Density of states near the Fermi level and Fermi velocity of crystals of space group R3m

We calculated the density of states near the Fermi level and Fermi velocity of 8 crystals of space group R3m with rSCAN, using VASP 6.6.1, and collected the results in the table below. Before the calculations, each structure was relaxed with r2SCAN. The mean atomic mass comes straight from the formula, not from the calculations.

```
crystal,mean atomic mass (u),DOS within 0.2 eV of the Fermi level (states/eV per atom),mean Fermi velocity (×10⁵ m/s)
Si3C,24.07,0.2,6.6
LaLuBiP,138.46,0.2,5.5
ZrMoCN,53.30,0.4,5.0
ZnCuTeS,72.15,0.4,4.8
HgRuP2,90.90,0.7,4.0
TiWSiC,67.95,0.7,3.9
NbVSiN,46.48,0.9,3.1
TiCrSiC,34.99,0.9,2.4
```

The density of states near the Fermi level mostly goes down as the Fermi velocity goes up. By Fermi velocity, Si3C comes out on top with 6.6 ×10⁵ m/s and TiCrSiC at the bottom with 2.4 ×10⁵ m/s.